## Band gap, volume per atom and density of crystals of space group P-4m2

Below are band gap, volume per atom and density of 8 crystals of space group P-4m2. The values come from LDA calculations run in GPAW. The mass column is derived from the formula alone.

| crystal | band gap (eV) | volume per atom (Å³) | density (g/cm³) | mean atomic mass (u) |
|---|---|---|---|---|
| CdPbBi2 | 0.00 | 28.24 | 10.8 | 184 |
| LaNbO4 | 1.36 | 11.97 | 6.8 | 49 |
| YNbO4 | 1.69 | 10.86 | 6.3 | 41 |
| Mg2Cu2SnSb | 0.00 | 18.63 | 6.2 | 69 |
| ScNbO4 | 1.87 | 10.02 | 5.6 | 34 |
| SiC3 | 1.19 | 7.81 | 3.4 | 16 |
| Si5C3 | 0.00 | 11.96 | 3.1 | 22 |
| Si7C | 0.00 | 16.98 | 2.5 | 26 |

Crystals with a larger band gap mostly have a smaller volume per atom. The tendency does not hold for YNbO4 and SiC3. Despite a larger band gap (1.69 eV against 1.19 eV), YNbO4 has a larger volume per atom, 10.86 Å³ against 7.81 Å³. Replacing one element by the next heavier one in its group lowers band gap each time: ScNbO4 1.87 eV, YNbO4 1.69 eV, LaNbO4 1.36 eV. Averaged over the 3 crystals that contain niobium, band gap is 1.64 eV. Over the remaining crystals it is 0.24 eV.